## Calculated formation energy, effective hole mass and band gap for crystals of four elements

The following formation energy, effective hole mass and band gap of 12 crystals of four elements were calculated with VASP at the PBEsol level.

```
crystal             formation energy (eV/atom)  hole mass (mₑ)  band gap (eV)
ScNbPb2O6 (Fm-3m)                       -2.378            0.45            2.5
Cd2AgBiO4 (Pmc2_1)                      -0.804            1.49            0.6
SiGeSnC3 (Cm)                            0.388            0.43            0.9
MgZn3Te2Se2 (C2)                        -0.633            0.27            1.4
Cs2GaInSe4 (I-42m)                      -0.905            0.55            1.9
YScAl4N6 (Pm)                           -1.369            0.42            1.2
Ba3ZrAl2O8 (Cm)                         -3.055            1.72            2.7
Si3GeAs4O2 (P1)                         -0.616            0.54            0.7
NaLi3Ga4S8 (P-4)                        -1.005            0.60            2.9
Hf4Cd3SnO12 (Im-3)                      -2.607            1.87            3.2
La2YNbO7 (Ama2)                         -3.442            1.61            3.0
KHf2BiO6 (I-42m)                        -2.756            1.50            2.3
```

Among these crystals, the largest effective hole mass belongs to Hf4Cd3SnO12 and the smallest effective hole mass to MgZn3Te2Se2. In general, the effective hole mass is smaller where the formation energy is higher.

Cd2AgBiO4 and ScNbPb2O6 go against this tendency: Cd2AgBiO4 has the higher formation energy (-0.804 eV/atom against -2.378 eV/atom), yet its effective hole mass is larger (1.49 mₑ against 0.45 mₑ). Averaged over the 7 crystals that contain oxygen, the effective hole mass is 1.31 mₑ, compared with 0.45 mₑ for the rest.